The table lists the maximum atomic spin moment, maximum gap near the Fermi level and distance to the site's neighbours of 8 point defects in crystals that contain nitrogen, as calculated with PBE in GPAW.

| crystal | crystal structure | defect | max. spin moment of an atom (μB) | max. gap near the Fermi level (eV) | mean distance to neighbours (Å) |
|---|---|---|---|---|---|
| MnSiN2 | Pna2_1 | Bi-doped, cell of 32 atoms | 3.95 | 0.775 | 2.247 |
| Si2N2O | Cmc2_1 | Sb-doped, cell of 30 atoms | 0.19 | 2.280 | 2.051 |
| BN | – | Ge-doped, sheet, cell of 32 atoms | 0.18 | 3.021 | 1.837 |
| AlIn2N3 | P3m1 | 5.56% C | 0.14 | 0.299 | 2.134 |
| Si3Ge3N8 | Pm | Bi-doped, cell of 28 atoms | 0.14 | 0.957 | 2.121 |
| SiGeN2O | Cm | F-doped, cell of 30 atoms | 0.10 | 2.359 | 1.992 |
| Si5GeN8 | I-4 | In-doped, cell of 28 atoms | 0.04 | 2.559 | 2.104 |
| Si3N4 | I-43d | 8.33% Al | 0.03 | 3.898 | 1.873 |

The largest maximum gap near the Fermi level in the table is found for Si3N4 with 8.33% Al (3.898 eV), the smallest for AlIn2N3 with 5.56% C (0.299 eV). A tendency is seen for the distance to the site's neighbours to fall as the maximum gap near the Fermi level rises: a larger maximum gap near the Fermi level mostly goes with a smaller distance to the site's neighbours. Against the trend, a larger maximum gap near the Fermi level is found for Bi-doped MnSiN2 than for AlIn2N3 with 5.56% C (0.775 eV and 0.299 eV), whereas the distance to the site's neighbours of Bi-doped MnSiN2 is larger: 2.247 Å, compared with 2.134 Å.